The table lists band gap, ionisation energy and electron affinity for 20 films with (010) faces. I calculated all values with HSE06@PBE in GPAW 26.7.0. The structures were relaxed beforehand with LDA.

| crystal | crystal structure | film | band gap (eV) | ionisation energy (eV) | electron affinity (eV) |
|---|---|---|---|---|---|
| ZrHfO4(010) | Pc | 15.0 Å | 5.395 | 8.24 | 2.8 |
| Si2N2O(010) | Cmc2_1 | 11.0 Å | 4.646 | 7.48 | 2.8 |
| LaYO3(010) | P2_1/m | 3.7 Å | 4.539 | 5.73 | 1.2 |
| Ta2O5(010) | Cmmm | 6.4 Å | 3.830 | 6.80 | 3.0 |
| MgZn2S3(010) | Cm | 5.7 Å | 3.811 | 6.57 | 2.8 |
| SiGeN2O(010) | Cc | 8.4 Å | 3.781 | 7.46 | 3.7 |
| HfSiO4(010) | Cmmm | 12.9 Å | 3.565 | 8.52 | 5.0 |
| Zn3SeS2(010) | Cc | 17.2 Å | 3.379 | 6.60 | 3.2 |
| ZrPbS3(010) | Pnma | 3.7 Å | 3.255 | 6.71 | 3.5 |
| Ga3AlN4(010) | Cm | 4.7 Å | 2.762 | 6.30 | 3.5 |
| GaAlAs2(010) | Cm | 4.0 Å | 2.624 | 6.06 | 3.4 |
| HfSnS3(010) | Pnma | 5.5 Å | 2.458 | 6.19 | 3.7 |
| Al2In2As3P(010) | Cm | 4.1 Å | 2.443 | 5.85 | 3.4 |
| GaAl3As4(010) | Cm | 8.0 Å | 2.280 | 5.82 | 3.5 |
| Al2Ga3P5(010) | Cm | 7.7 Å | 2.028 | 6.00 | 4.0 |
| Ga2Te3(010) | Cc | 14.2 Å | 0.953 | 5.15 | 4.2 |
| AlIn3As4(010) | Cm | 6.3 Å | 0.868 | 5.35 | 4.5 |
| AlGa4As5(010) | Cm | 6.0 Å | 0.806 | 5.45 | 4.6 |
| Os2P2NCl(010) | Pc | 5.6 Å | 0.703 | 5.32 | 4.6 |
| LiSbSe2(010) | Cm | 8.4 Å | 0.392 | 4.90 | 4.5 |

Crystals with a larger band gap mostly have a higher ionisation energy too. One exception: LaYO3(010) has a larger band gap than ZrPbS3(010), 4.539 eV against 3.255 eV, but its ionisation energy is lower, 5.73 eV against 6.71 eV. I split the table: 6 crystals contain oxygen, with a mean band gap of 4.293 eV. The rest have a mean of 2.054 eV.